The substitution energy and distance to the site's neighbours of 8 oxygen-doped crystals are tabulated below. I obtained them from calculations with SevenNet-l3i5+D3(BJ), carried out in SevenNet 0.13.0.

| crystal | crystal structure | defect | substitution energy (eV) | mean distance to neighbours (Å) |
|---|---|---|---|---|
| Al2GaF9 | Cmmm | O-doped, cell of 24 atoms | 3.7 | 1.8236 |
| Si3N4 | P31c | O-doped, cell of 28 atoms | -1.0 | 1.7862 |
| ZrAsBr | – | O-doped, sheet, cell of 36 atoms | -1.4 | 2.1163 |
| GaN | zinc blende | O-doped, cell of 32 atoms | -1.5 | 2.0386 |
| AlN | wurtzite | O-doped, +2.4% biaxial strain in the (0001) plane, cell of 48 atoms | -1.6 | 1.9839 |
| Sc3Al2N5 | R-3m | O-doped, cell of 40 atoms | -2.7 | 2.2063 |
| ZnGeN2 | P3m1 | O-doped, cell of 36 atoms | -2.9 | 2.0253 |
| InAlN2 | P3m1 | O-doped, cell of 48 atoms | -3.6 | 2.2719 |

The data show an inverse link between substitution energy and distance to the site's neighbours, although some crystals may not follow it. Not every crystal fits. Compared with O-doped AlN, O-doped ZrAsBr has a higher substitution energy (-1.4 eV versus -1.6 eV) but a larger distance to the site's neighbours (2.1163 Å versus 1.9839 Å). The substitution energy ranges from -3.6 eV for O-doped InAlN2 to 3.7 eV for O-doped Al2GaF9. For the defects, which are neutral, the energies assume exchange of atoms with the pure elements.